Given: the density and minimum direct gap of 7 crystals that contain selenium, as calculated with r2SCAN in the unnamed plane-wave code.

\begin{tabular}{lrr}
\hline
crystal & density (g/cm³) & minimum direct gap (eV) \\
\hline
GeSn4Te4Se (R3m) & 6.090 & 0.490 \\
CdAg2SiSe4 (I-42m) & 5.425 & 0.864 \\
Zn2CdSe3 (P6\_3mc) & 5.381 & 1.357 \\
AlGaCu2Se4 (I-4) & 5.158 & 0.984 \\
In2Ag2SeS3 (C2) & 5.069 & 0.723 \\
MgCu2SiSe3S (Cm) & 4.426 & 1.462 \\
MgSe (zinc blende) & 3.261 & 3.334 \\
\hline
\end{tabular}

Crystals with a higher density mostly have a smaller minimum direct gap. An exception: Zn2CdSe3 has a higher density than In2Ag2SeS3 (5.381 g/cm³ against 5.069 g/cm³), and still its minimum direct gap of 1.357 eV is larger than that of In2Ag2SeS3, 0.723 eV. The highest density belongs to GeSn4Te4Se, at 6.090 g/cm³, and the lowest density to MgSe, at 3.261 g/cm³.